For each of 8 sheets that contain bismuth, the table gives ionisation energy, electron affinity and band gap. These are WC results obtained with Quantum ESPRESSO 7.5. Structures: relaxed with r2SCAN prior to these calculations.

| crystal | ionisation energy (eV) | electron affinity (eV) | band gap (eV) |
|---|---|---|---|
| Ge2Bi2S5 | 5.83 | 5.167 | 0.661 |
| BiSbSe3 | 5.67 | 5.107 | 0.563 |
| Bi2Sb2Te3Se3 | 5.30 | 4.939 | 0.361 |
| BiSb3Te3Se3 | 5.22 | 4.739 | 0.476 |
| CdBi2Te4 | 5.27 | 4.510 | 0.761 |
| PbBi2Te4 | 5.44 | 4.486 | 0.949 |
| BiSbTe3 | 5.16 | 4.485 | 0.675 |
| MnBi2Te4 | 4.85 | 4.139 | 0.714 |

Of the crystals listed, Ge2Bi2S5 has the largest electron affinity and MnBi2Te4 the smallest. As a tendency, electron affinity is larger in crystals whose ionisation energy is higher. The tendency does not hold for PbBi2Te4 and BiSb3Te3Se3. Although the ionisation energy of PbBi2Te4 (5.44 eV) is higher than that of BiSb3Te3Se3 (5.22 eV), its electron affinity (4.486 eV) is smaller than that of BiSb3Te3Se3 (4.739 eV).